**Minimum direct gap, formation energy and volume per atom of crystals that contain scandium**

This table gives calculated minimum direct gap, formation energy and volume per atom for 11 crystals that contain scandium. All values come from PBE calculations that we run in Quantum ESPRESSO.

| crystal | structure | minimum direct gap (eV) | formation energy (eV/atom) | volume per atom (Å³) |
|---|---|---|---|---|
| Sc5AlN6 | R3 | 1.814 | -1.688 | 12.98 |
| LaSc2BiO6 | P3m1 | 2.044 | -2.743 | 14.01 |
| BaSc2B2O7 | R32 | 4.268 | -2.970 | 17.96 |
| LaScTa2O8 | P2 | 4.069 | -3.168 | 13.12 |
| YSc2AlO6 | R3 | 4.487 | -3.343 | 11.48 |
| YSc2GaN4 | R3m | 1.503 | -1.325 | 11.84 |
| Sc2O3 | R-3c | 4.269 | -3.519 | 11.89 |
| KScZr2O6 | P4/mmm | 1.990 | -2.860 | 13.75 |
| ScTaPd2Ge2 | R3m | 1.227 | -0.566 | 18.71 |
| ScTaPd2Si2 | R3m | 1.267 | -0.577 | 18.01 |
| Sc3InO6 | R3 | 3.897 | -3.015 | 12.21 |

YSc2AlO6 has the largest minimum direct gap in the table (4.487 eV), and ScTaPd2Ge2 has the smallest minimum direct gap (1.227 eV). As a rule, the table shows a lower formation energy for crystals whose minimum direct gap is larger. The trend breaks for LaSc2BiO6 and KScZr2O6. Although the minimum direct gap of LaSc2BiO6 is larger (2.044 eV, compared with 1.990 eV for KScZr2O6), the formation energy of LaSc2BiO6 is higher (-2.743 eV/atom, compared with -2.860 eV/atom). The mean minimum direct gap is 3.575 eV for the 7 crystals that contain oxygen, compared with 1.453 eV for the rest of the table.